# Calculated volume per atom and density of crystals that contain phosphorus

For 13 crystals that contain phosphorus, the table reports the volume per atom and density as calculated with MACE-MPA-0 in MACE. The formula of each crystal fixes its mean atomic mass, so this column is not a calculated result.

```
crystal        structure  volume per atom (Å³)  mean atomic mass (u)  density (g/cm³)
B4PN3              Pm-3m                  7.29                  14.5              3.3
Al2P3H3O9         P6_3/m                 11.78                  17.3              2.4
B3SbP2             I-4m2                 13.78                  36.0              4.3
ZnSiP2            P4/mmm                 15.43                  38.9              4.2
Al2Ga4Sb3P3           Cm                 25.08                  65.9              4.4
InCd2PO2          I4/mmm                 17.77                  67.1              6.3
AlGa5Sb3P3          P3m1                 25.19                  69.5              4.6
Ga3In2As3P2           Cm                 24.80                  72.6              4.9
TaNb3P4             Pmm2                 15.51                  72.9              7.8
AlGa2Sb3As4P2         Cm                 24.69                  74.4              5.0
SrCd2SbP            P3m1                 27.86                  93.0              5.5
Bi4PClO4            C2/m                 20.24                  96.6              7.9
La3PTe2           I4/mmm                 31.78                 117.2              6.1
```

- A higher mean atomic mass generally goes along with a larger volume per atom in this table, although the trend is not strict.
- TaNb3P4 runs against this trend. Its mean atomic mass is higher than that of Al2Ga4Sb3P3 (72.9 u against 65.9 u), yet its volume per atom is smaller (15.51 Å³ against 25.08 Å³).
- No crystal here exceeds La3PTe2 in volume per atom (31.78 Å³), and none falls below B4PN3 (7.29 Å³).